## Elastic constant C44 and mean nearest-neighbour distance across crystals that contain sulfur

The table below lists elastic constant C44 and mean nearest-neighbour distance for 7 crystals that contain sulfur, all calculated with SevenNet-l3i5 in SevenNet.

| crystal | structure | C44 (GPa) | mean nearest-neighbour distance (Å) |
|---|---|---|---|
| Na3NbS4 | P-43m | 0.47 | 2.501 |
| Li3VTe3S | R3m | 5.91 | 2.378 |
| ZnCd5Se3S3 | P3m1 | 13.42 | 2.568 |
| MgCd2SeS2 | P3m1 | 13.87 | 2.558 |
| K2TaNbS6 | P4/mmm | 21.88 | 2.632 |
| ScVSi2S2 | P4mm | 39.27 | 2.567 |
| Mg3ZnSeS3 | Pm-3m | 42.80 | 2.640 |

There is a general tendency for a higher elastic constant C44 to come with a larger mean nearest-neighbour distance. Li3VTe3S and Na3NbS4 don't fit this. The elastic constant C44 of Li3VTe3S is higher (5.91 GPa vs. 0.47 GPa), but its mean nearest-neighbour distance of 2.378 Å is smaller than the 2.501 Å of Na3NbS4. Mg3ZnSeS3 comes out with the highest elastic constant C44, 42.80 GPa. The lowest elastic constant C44 belongs to Na3NbS4, at 0.47 GPa.